Listed here are 11 crystals of space group P-3m1 with their net spin moment per atom and Fermi velocity. These are calculated values, obtained with PBE in VASP 6.6.1, not measurements.

\begin{tabular}{lrr}
\hline
crystal & net moment per atom (μB) & mean Fermi velocity (×10⁵ m/s) \\
\hline
WMoSb2 & 0.00 & 3.8 \\
CrWN2 & 0.03 & 4.3 \\
NbMnP2 & 0.49 & 3.1 \\
MnNiAs2 & 0.58 & 4.8 \\
HfCrN2 & 0.60 & 4.2 \\
TiCrS2 & 0.76 & 3.0 \\
NbMnBi2 & 0.95 & 2.8 \\
FePt2 & 1.22 & 4.9 \\
MnCrSb2 & 1.43 & 4.4 \\
FeCo3 & 1.81 & 2.6 \\
FeCo2 & 1.93 & 3.1 \\
\hline
\end{tabular}

The net spin moment per atom does not follow the Fermi velocity in any clear way across the crystals listed. The highest Fermi velocity in the table belongs to FePt2 (4.9 ×10⁵ m/s). The lowest Fermi velocity belongs to FeCo3 (2.6 ×10⁵ m/s).